### Crystals that contain scandium, with band gaps

Listed: band gaps of 11 crystals that contain scandium, computed with LDA in VASP. Structures were relaxed beforehand with PBE, not with the method used here. Mean atomic masses are taken from the formulas, not from the calculations.

```
crystal              mean atomic mass (u)  band gap (eV)
ScAlO3 (R3c)                           24           4.60
ScAlN2 (P3m1)                          25           3.08
Sc3AlN4 (C2/m)                         27           0.20
YScSi2O7 (C2)                          27           4.50
YSc2AlN4 (C2/m)                        33           0.26
ScAl2InN4 (P3m1)                       34           1.61
Sc2Mn2N3Cl3 (P-6m2)                    35           0.00
ScGaN2 (R-3m)                          36           0.72
ScBiO3 (R3c)                           60           3.01
Y4MgScIr2 (R-3m)                      101           0.00
ScAu2 (I4/mmm)                        146           0.00
```

A larger band gap mostly goes with a lower mean atomic mass here. The trend is not followed by ScBiO3 and Sc3AlN4. The band gap of ScBiO3 is larger (3.01 eV, against 0.20 eV for Sc3AlN4), while the mean atomic mass of ScBiO3, at 60 u, is higher than the 27 u of Sc3AlN4. A mean band gap of 4.04 eV is found for the 3 crystals that contain oxygen, against 0.73 eV for the rest. Calculations of this kind do not show whether all of these crystals can be made. Some exist only on paper.